Here we have calculated the degree of spin polarisation near the Fermi level, net spin moment per atom and density of states near the Fermi level for 13 crystals of three elements, using PBE as the method and GPAW with local orbitals as the program, and collected the results in a table. The geometry of each crystal was taken from a previous relaxation, which used PBEsol as its method.

| crystal | degree of spin polarisation (%) | net moment per atom (μB) | DOS within 0.2 eV of the Fermi level (states/eV per atom) |
|---|---|---|---|
| CoCu6Pt (P-6m2) | 60.26 | 0.18 | 0.79 |
| LiMnAs (P4/nmm) | 10.31 | 0.51 | 0.41 |
| Co3Ag3Sn2 (Pmm2) | 60.80 | 0.52 | 1.04 |
| Co3Au3Sn2 (Pmm2) | 61.96 | 0.53 | 1.07 |
| AlFe3C (Pm-3m) | 49.88 | 0.57 | 0.98 |
| BiFeO3 (R3m) | 61.57 | 0.57 | 0.60 |
| Fe2AsBr (P-6m2) | 51.34 | 0.94 | 0.97 |
| Fe2AsCl (P-6m2) | 49.67 | 0.94 | 0.98 |
| Fe2AsI (P-6m2) | 55.82 | 1.00 | 1.14 |
| Fe4SbAs (P4mm) | 45.92 | 1.16 | 0.92 |
| MnCoPb (half-Heusler) | 50.07 | 1.19 | 1.01 |
| MnCo2Si (Heusler) | 99.20 | 1.25 | 0.30 |
| Mn3Fe3Sn2 (P-6m2) | 28.63 | 1.38 | 0.76 |

Of all the crystals listed, Fe2AsI has the highest density of states near the Fermi level (1.14 states/eV per atom) and MnCo2Si the lowest (0.30 states/eV per atom). Sorting the table by density of states near the Fermi level leaves the values of degree of spin polarisation near the Fermi level in no recognisable order, so the two appear unrelated in this set. If we separate the crystals that contain manganese from the others, we find a mean density of states near the Fermi level of 0.62 states/eV per atom for these 4 and 0.94 states/eV per atom for the remaining ones.